### Values of maximum atomic spin moment and maximum gap near the Fermi level calculated for point defects in crystals that contain lithium

The table lists the calculated maximum atomic spin moment and maximum gap near the Fermi level of 7 point defects in crystals that contain lithium. All values were obtained with PW91 in SIESTA 5.4.2. The geometries were not relaxed in these calculations but had been optimized earlier with PBE.

```
crystal     crystal structure                                      defect  max. spin moment of an atom (μB)  max. gap near the Fermi level (eV)
KNaLi2Se2                P4mm                  Sb-doped, cell of 24 atoms                              0.59                               1.121
Li2HfWO6                   R3                   V-doped, cell of 40 atoms                              0.86                               2.191
LiNbO3                    R3c                Li vacancy, cell of 39 atoms                              0.11                               3.216
Li2AlGaO4              C222_1                  Sn-doped, cell of 32 atoms                              0.26                               2.613
LiH                 rock salt                  Co-doped, cell of 54 atoms                              1.46                               1.062
Li2MgMn3O8               R-3m                  Fe-doped, cell of 28 atoms                              2.81                               0.359
Li2TaNbO6                  R3  Li vacancy (site 2 of 2), cell of 39 atoms                              0.13                               3.139
```

The maximum atomic spin moment is largest for Fe-doped Li2MgMn3O8 (2.81 μB) and smallest for the Li vacancy in LiNbO3 (0.11 μB). Where the maximum atomic spin moment is larger, the maximum gap near the Fermi level is mostly smaller. This trend is not followed by V-doped Li2HfWO6 and Sb-doped KNaLi2Se2. For V-doped Li2HfWO6, the maximum atomic spin moment is 0.86 μB and the maximum gap near the Fermi level is 2.191 eV, while for Sb-doped KNaLi2Se2 they are 0.59 μB and 1.121 eV. Thus the maximum atomic spin moment of V-doped Li2HfWO6 is larger, but its maximum gap near the Fermi level is larger.